# Data set of layer spacing, electron affinity, band gap and energy above the bulk for sheets that contain zirconium

Each row of the table is one of 10 sheets that contain zirconium, and the columns give the layer spacing, electron affinity, band gap and energy above the bulk. All values come from calculations with PBE+D3(BJ), run in VASP 6.6.1.

```
crystal	form	layer spacing (Å)	electron affinity (eV)	band gap (eV)	energy above the bulk (J/m²)
ZrHf3N4Cl4	2 layers	9.20	4.4	2.1	0.29
ZrHf2Se6	2 layers	6.08	5.1	0.3	0.45
Zr2HfSe6	2 layers	6.07	5.2	0.3	0.46
ZrHf2Se3S3	3 layers	5.96	5.2	0.5	0.44
Zr2Hf2Se3S5	2 layers	5.92	5.3	0.6	0.43
ZrSe2	4 layers	6.04	5.3	0.2	0.48
Zr2Se3S	2 layers	6.00	5.3	0.3	0.45
ZrHf2TiS8	2 layers	5.73	5.6	0.6	0.45
ZrMo2O8	3 layers	5.95	5.7	3.2	0.46
ZrTiSn2S8	2 layers	5.77	5.8	0.8	0.38
```

The layer spacing and the electron affinity tend to run in opposite directions here: a larger layer spacing usually comes with a smaller electron affinity. Compare ZrSe2 with ZrHf2Se3S3. Although ZrSe2 has the larger layer spacing (6.04 Å, against 5.96 Å for ZrHf2Se3S3), its electron affinity of 5.3 eV is larger than the 5.2 eV of ZrHf2Se3S3. For the 6 crystals in the table that contain hafnium, the electron affinity averages 5.1 eV, while the remaining crystals average 5.5 eV. The largest electron affinity in the table belongs to ZrTiSn2S8, at 5.8 eV. The smallest belongs to ZrHf3N4Cl4, at 4.4 eV.